Below are elastic constant C11 and minimum optical phonon frequency of 10 crystals of space group P3m1, calculated with PET-OMat-S using UPET 0.3.1.

```
crystal    C11 (GPa)  min. optical phonon at Γ (cm⁻¹)
VWN2           638.0                            94.10
Al2BAs2P       148.0                            81.43
Al3CoRh4       287.8                            54.21
Hg4Se3S         63.7                            21.45
AlIn2BAs4       88.3                            35.00
TiWC2          294.1                            57.08
Cd2TeSe         58.3                            31.52
VTlSnC          47.5                            32.19
Si4GeC         152.8                            85.56
MgHg5S6         71.5                            19.33
```

Crystals with a higher minimum optical phonon frequency mostly have a higher elastic constant C11 as well. VTlSnC and MgHg5S6 go against this: VTlSnC has the higher minimum optical phonon frequency of the two (32.19 cm⁻¹ against 19.33 cm⁻¹), yet its elastic constant C11 is lower, 47.5 GPa against 71.5 GPa. At the top of the range in minimum optical phonon frequency stands VWN2 with 94.10 cm⁻¹. At the bottom stands MgHg5S6 with 19.33 cm⁻¹.